**Formation energy, minimum direct gap and volume per atom of crystals of space group P3m1: calculated values**

We calculated the formation energy, minimum direct gap and volume per atom of 14 crystals of space group P3m1 using LDA as implemented in SIESTA. The table below collects the values. The column of mean atomic masses derived from the formulas, not from the calculations.

\begin{tabular}{lrrrr}
\hline
crystal & formation energy (eV/atom) & minimum direct gap (eV) & volume per atom (Å³) & mean atomic mass (u) \\
\hline
GaBSbP & -0.032 & 1.02 & 18.8 & 58 \\
W4Te7Se & -0.050 & 0.70 & 23.8 & 142 \\
ZrSi3C4 & -0.091 & 0.48 & 11.6 & 28 \\
GaIn5P6 & -0.207 & 0.45 & 24.1 & 69 \\
Al4Sb2AsP & -0.285 & 0.35 & 24.9 & 57 \\
HgPbS2 & -0.309 & 1.16 & 29.1 & 118 \\
MgZn5Te5S & -0.406 & 0.71 & 26.3 & 85 \\
Cu2AuCl3 & -0.429 & 0.21 & 18.7 & 72 \\
Ga4Te2SeS & -0.431 & 0.24 & 25.7 & 81 \\
Mg2ZnAsP & -0.486 & 1.08 & 18.6 & 44 \\
Ga3InSe2S2 & -0.648 & 0.87 & 23.1 & 68 \\
Ca2AsI & -1.611 & 2.12 & 32.1 & 70 \\
Sc3Al2InN6 & -1.677 & 1.91 & 12.9 & 32 \\
Mg4SiSnO8 & -2.850 & 2.98 & 11.0 & 27 \\
\hline
\end{tabular}

Where the mean atomic mass was higher, the volume per atom was usually larger too. A counterexample came from W4Te7Se and Ca2AsI: with 142 u the mean atomic mass of W4Te7Se was higher than the 70 u of Ca2AsI, but its volume per atom of 23.8 Å³ was smaller than 32.1 Å³. Among the 4 crystals that contain sulfur, the volume per atom averaged 26.1 Å³, against 19.6 Å³ among the rest. At one end of the range was Ca2AsI, with a volume per atom of 32.1 Å³. At the other was Mg4SiSnO8, with 11.0 Å³.